The entries of the following table give the volume per atom and density of 13 crystals of space group P4mm that contain sulfur, as computed with PBE in VASP 6.6.1. The mean atomic mass listed in the table is obtained from the formula, not from the calculations.

\begin{tabular}{lrrr}
\hline
crystal & volume per atom (Å³) & mean atomic mass (u) & density (g/cm³) \\
\hline
BiS & 22.94 & 120.52 & 8.72 \\
IrSnS3 & 22.41 & 81.42 & 6.03 \\
Bi3Te2S & 43.66 & 152.37 & 5.79 \\
CaPtS3 & 22.52 & 66.27 & 4.89 \\
Ga2SiS & 18.68 & 49.90 & 4.44 \\
MgPtS3 & 26.94 & 63.11 & 3.89 \\
V2SiS3 & 16.26 & 37.69 & 3.85 \\
ScSbS3 & 24.86 & 52.58 & 3.51 \\
NaRuS3 & 21.79 & 44.05 & 3.36 \\
ScInS3 & 25.74 & 51.19 & 3.30 \\
ScSiS3 & 21.10 & 33.84 & 2.66 \\
BeS2 & 21.98 & 24.38 & 1.84 \\
Be3S5 & 22.40 & 23.42 & 1.74 \\
\hline
\end{tabular}

The volume per atom ranges from 16.26 Å³ for V2SiS3 to 43.66 Å³ for Bi3Te2S. On the whole, the volume per atom follows the mean atomic mass, with crystals of higher mean atomic mass mostly showing a larger volume per atom. A counterexample is provided by IrSnS3, whose mean atomic mass of 81.42 u is higher than the 51.19 u of ScInS3, while its volume per atom of 22.41 Å³ is smaller than that of ScInS3, which is 25.74 Å³. Taking the 3 crystals that contain silicon as one group, their mean volume per atom comes to 18.68 Å³, against 25.52 Å³ for all other crystals in the table. Because PBE usually gives slightly larger volumes than measured, the densities it yields are slightly too low.